Table of effective hole mass, mean nearest-neighbour distance and effective electron mass for sheets that contain hafnium

Below are 11 sheets that contain hafnium. For each, the effective hole mass, mean nearest-neighbour distance and effective electron mass were calculated. The calculations used rev-vdW-DF2 in VASP.

\begin{tabular}{lrrrr}
\hline
crystal & form & hole mass (mₑ) & mean nearest-neighbour distance (Å) & electron mass (mₑ) \\
\hline
HfSnO3 & 2 layers & 0.8 & 2.1016 & 0.99 \\
ZrHfSn2S8 & 2 layers & 0.4 & 2.5457 & 0.67 \\
HfSn2SeS5 & single layer & 0.4 & 2.5734 & 0.54 \\
Hf2SnS6 & single layer & 0.4 & 2.5243 & 0.49 \\
HfS2 & 2 layers & 0.3 & 2.5622 & 0.44 \\
HfPtSe2S2 & single layer & 0.3 & 2.4802 & 0.42 \\
Hf2Se3S & 2 layers & 0.2 & 2.6057 & 0.34 \\
Hf3Se5S & single layer & 0.2 & 2.6128 & 0.34 \\
HfSe2 & 2 layers & 0.2 & 2.6742 & 0.33 \\
HfSeS & 3 layers & 0.2 & 2.5860 & 0.33 \\
HfPt3Te4Se4 & single layer & 0.4 & 2.6093 & 0.21 \\
\hline
\end{tabular}

In effective electron mass, HfSnO3 leads the table with 0.99 mₑ. HfPt3Te4Se4 comes last with 0.21 mₑ. Crystals with a larger mean nearest-neighbour distance mostly have a smaller effective electron mass.

HfSn2SeS5 and HfPtSe2S2 break the tendency. With 2.5734 Å, the mean nearest-neighbour distance of HfSn2SeS5 is larger than the 2.4802 Å of HfPtSe2S2. Its effective electron mass, 0.54 mₑ, is larger than the 0.42 mₑ of HfPtSe2S2. Of the crystals listed, 4 contain tin. Their effective electron mass averages 0.67 mₑ, against 0.34 mₑ for the others.